### Computed density of states near the Fermi level and mean nearest-neighbour distance for crystals that contain silicon

We computed the density of states near the Fermi level and mean nearest-neighbour distance of 10 crystals that contain silicon at the PBEsol level in the unnamed code, and the table gathers the values.

| crystal | DOS within 0.2 eV of the Fermi level (states/eV per atom) | mean nearest-neighbour distance (Å) |
|---|---|---|
| Si2Sn (P6/mmm) | 0.549 | 2.6375 |
| LaPt2Si2 (I4/mmm) | 0.608 | 2.6103 |
| HfSi2 (P6/mmm) | 0.540 | 2.5123 |
| LaNi2Si2 (I4/mmm) | 0.764 | 2.4866 |
| Pd2SiGe (P2_1) | 0.294 | 2.4775 |
| Pd3PtSi4 (Amm2) | 0.209 | 2.4451 |
| SiGe (Iba2) | 0.182 | 2.3807 |
| Ni3PtSi4 (Pm) | 0.277 | 2.2982 |
| CoNi3Si2Ge2 (Pm) | 0.282 | 2.2876 |
| Si3C2 (Cm) | 0.129 | 1.8351 |

The density of states near the Fermi level ranges from 0.129 states/eV per atom for Si3C2 to 0.764 states/eV per atom for LaNi2Si2. On the whole, the mean nearest-neighbour distance rises with the density of states near the Fermi level. Compare LaNi2Si2 and Si2Sn. LaNi2Si2 has the higher density of states near the Fermi level, 0.764 states/eV per atom against 0.549 states/eV per atom, yet the mean nearest-neighbour distance of LaNi2Si2, at 2.4866 Å, is smaller than the 2.6375 Å of Si2Sn.